# Calculation results for crystals of space group P2_1/c that contain oxygen, minimum direct gap and density

VASP was used with r2SCAN to calculate the minimum direct gap and density of 9 crystals of space group P2_1/c that contain oxygen. The table gives the results. The mean atomic mass is not a calculated result. It follows from the formula. These calculations do not tell whether each crystal can be made. Some of them are only hypothetical.

| crystal | minimum direct gap (eV) | mean atomic mass (u) | density (g/cm³) |
|---|---|---|---|
| BaBiO3 | 1.3 | 78.9 | 7.9 |
| BiSbO4 | 2.0 | 65.8 | 7.4 |
| Ca2TaBiO6 | 0.3 | 56.6 | 6.7 |
| PbSe2O5 | 3.7 | 55.6 | 5.8 |
| I2O5 | 3.3 | 47.7 | 5.1 |
| GeTe2O6 | 4.5 | 47.1 | 5.1 |
| LaYAl2O6 | 4.0 | 37.8 | 4.7 |
| GeSe2O6 | 4.7 | 36.3 | 4.3 |
| NaTeHO4 | 3.0 | 30.8 | 3.8 |

BaBiO3 has the highest density in the table, at 7.9 g/cm³. NaTeHO4 has the lowest, at 3.8 g/cm³. In most pairs of crystals, the one with the higher density also has the higher mean atomic mass. Of the crystals listed, 3 contain bismuth. Their density averages 7.3 g/cm³, against 4.8 g/cm³ for the others.